## Calculated lattice parameter a, density and formation energy of crystals of space group Pmn2_1

The table lists the lattice parameter a, density and formation energy of 15 crystals of space group Pmn2_1, as calculated with PET-MAD-S 1.6+D3(BJ) in UPET 0.3.1.

| crystal | a (Å) | density (g/cm³) | formation energy (eV/atom) |
|---|---|---|---|
| LiAgCl2 | 3.942 | 3.384 | −1.3626 |
| AlBN2 | 2.817 | 3.445 | −1.2456 |
| ScVSi2 | 3.592 | 4.226 | −0.6648 |
| LiAgH2 | 3.101 | 4.682 | −0.0880 |
| Ga3As2P | 3.933 | 5.006 | −0.4618 |
| As2SeSI2 | 3.892 | 5.036 | −0.3177 |
| Cd2SeS | 4.227 | 5.245 | −0.7944 |
| Ga3In3Sb2As2P2 | 4.176 | 5.343 | −0.2999 |
| Mo2SeS3 | 3.203 | 5.459 | −0.9917 |
| Sb2TeSI2 | 4.162 | 5.522 | −0.4542 |
| RuAsP | 2.921 | 7.398 | −0.6008 |
| WMoTe2Se2 | 3.371 | 8.238 | −0.3763 |
| IrPS | 3.604 | 9.098 | −0.8903 |
| IrSbS | 3.867 | 9.976 | −0.6165 |
| ZrTiPt2Si2 | 3.848 | 10.548 | −1.1727 |

The lattice parameter a shows no clear dependence on the formation energy among these crystals.